**Volume per atom, formation energy and minimum direct gap in crystals of space group P-6m2 that contain oxygen**

The table lists the calculated volume per atom, formation energy and minimum direct gap of 11 crystals of space group P-6m2 that contain oxygen, obtained with PBEsol in Quantum ESPRESSO 7.5.

| crystal | volume per atom (Å³) | formation energy (eV/atom) | minimum direct gap (eV) |
|---|---|---|---|
| ScAlCu2O4 | 11.242 | −2.210 | 2.1 |
| Y2ScAlO6 | 12.511 | −3.484 | 3.1 |
| Sc2AlBiO6 | 12.789 | −2.586 | 2.1 |
| Ga2CuAgO4 | 11.416 | −1.342 | 1.1 |
| Cs6CuAuO2 | 36.085 | −0.601 | 1.5 |
| KBaGeO3F | 21.032 | −2.189 | 2.9 |
| GaInBi2O6 | 14.345 | −1.416 | 1.9 |
| KSrCO3F | 15.791 | −2.492 | 4.2 |
| SrCaO2 | 14.994 | −2.820 | 3.3 |
| LaAlO3 | 16.407 | −2.749 | 2.2 |
| YSc2AlO6 | 12.113 | −3.289 | 3.5 |

The minimum direct gap broadly runs against the formation energy: crystals whose formation energy is higher mostly have a smaller minimum direct gap. KSrCO3F departs from this: its formation energy is higher than that of Y2ScAlO6 (−2.492 eV/atom against −3.484 eV/atom), yet its minimum direct gap is larger (4.2 eV against 3.1 eV). KBaGeO3F and Sc2AlBiO6 also depart from the tendency: KBaGeO3F has the higher formation energy (−2.189 eV/atom against −2.586 eV/atom), yet its minimum direct gap is larger (2.9 eV against 2.1 eV). The minimum direct gap ranges from 1.1 eV for Ga2CuAgO4 to 4.2 eV for KSrCO3F. The minimum direct gap averages 1.6 eV among the 3 crystals that contain copper and 2.9 eV among the rest.